### Minimum direct gap and volume per atom across crystals that contain selenium

For 13 crystals that contain selenium, we calculated the minimum direct gap and volume per atom. The calculations used AM05 and were carried out in VASP 6.6.1. The mean atomic mass comes from the formula alone, not from the calculations.

```
crystal	mean atomic mass (u)	minimum direct gap (eV)	volume per atom (Å³)
CdSe (wurtzite)	95.7	0.61	28.6
AgSbSe2 (P3m1)	96.9	0.51	29.4
Zn2SeS (P3m1)	60.4	1.55	21.0
Cd6SeS5 (P3m1)	76.1	0.82	25.7
Zn2SeS (P-4m2)	60.4	1.63	20.9
Pb2SeS (P4/mmm)	131.4	0.18	27.4
K2Na3Ag3Se4 (Cm)	65.6	1.01	28.1
SnSe2O6 (Pa-3)	41.4	2.83	15.9
Pb7Se3S4 (R-3m)	129.7	0.27	27.0
SnPb2SeS2 (Cm)	112.7	0.21	26.0
La4Se3S2O2 (Amm2)	80.8	1.03	24.7
KLiSe (P4/nmm)	41.7	2.65	24.4
AlGaSe3 (Cm)	66.7	0.95	22.3
```

The minimum direct gap is largest for SnSe2O6 (2.83 eV) and smallest for Pb2SeS (0.18 eV). As a rule, the minimum direct gap is smaller where the mean atomic mass is higher. La4Se3S2O2 and AlGaSe3 break the pattern. The mean atomic mass of La4Se3S2O2, 80.8 u, is higher than the 66.7 u of AlGaSe3. Even so, its minimum direct gap is larger: 1.03 eV against 0.95 eV. On average, the minimum direct gap is 0.22 eV for the 3 crystals that contain lead. For the rest, it is 1.36 eV.